## Computed band gap and effective electron mass for a set of crystals with the wurtzite structure

This section reports the band gap and effective electron mass of 20 crystals with the wurtzite structure. The values were calculated with GPAW, using GLLB-SC. These calculations start from structures relaxed with a different method, PBEsol.

| crystal | band gap (eV) | electron mass (mₑ) |
|---|---|---|
| InP | 1.571 | 0.089 |
| CdSe | 1.520 | 0.101 |
| ZnSe | 2.413 | 0.126 |
| CdS | 2.487 | 0.174 |
| GaN | 3.215 | 0.193 |
| ZnS | 3.851 | 0.207 |
| MgTe | 4.571 | 0.209 |
| ZnO | 2.322 | 0.236 |
| MgSe | 4.996 | 0.239 |
| MgS | 6.305 | 0.309 |
| AlN | 6.448 | 0.321 |
| AlP | 3.292 | 0.335 |
| BP | 1.548 | 0.348 |
| BeTe | 3.346 | 0.353 |
| LiI | 7.351 | 0.356 |
| SiC | 3.830 | 0.367 |
| BN | 7.715 | 0.427 |
| BeS | 5.603 | 0.427 |
| MgO | 6.929 | 0.434 |
| BeO | 11.289 | 0.586 |

The smallest effective electron mass was calculated for InP, 0.089 mₑ, whereas BeO reaches the largest effective electron mass in the set, 0.586 mₑ. A broad positive relation between effective electron mass and band gap is observed: a larger effective electron mass mostly goes with a larger band gap. A counterexample is BP, whose effective electron mass (0.348 mₑ) is larger than that of ZnS (0.207 mₑ) but whose band gap (1.548 eV) is smaller than the value for ZnS (3.851 eV). For the subset of 3 crystals that contain beryllium, the average effective electron mass amounts to 0.455 mₑ, whereas the other crystals average 0.263 mₑ.